With BLYP in SIESTA, we calculate the densities of states near the Fermi level of 8 crystals that contain titanium and list them below. The calculations start from crystal structures that r2SCAN has already relaxed. We obtain the mean atomic mass from the formula alone, not from the calculations.

```
crystal            DOS within 0.2 eV of the Fermi level (states/eV per atom)  mean atomic mass (u)
TiNbVN3 (P3m1)                                                         0.578                  39.0
Ba2TiTaO6 (Fm-3m)                                                      0.230                  59.9
ZrTi2TaSi4 (Pmmm)                                                      0.547                  60.0
HfTiNbN3 (P3m1)                                                        0.391                  60.2
Ti3Sn (P6_3/mmc)                                                       1.067                  65.6
TiTaSi2 (R-3m)                                                         0.622                  71.2
TiW2CN2 (Amm2)                                                         0.077                  75.9
ZrHf2TiSi4 (Pm)                                                        0.274                  76.1
```

In this table, the mean atomic mass and the density of states near the Fermi level show no clear relation. The density of states near the Fermi level is highest for Ti3Sn and lowest for TiW2CN2: 1.067 states/eV per atom against 0.077 states/eV per atom.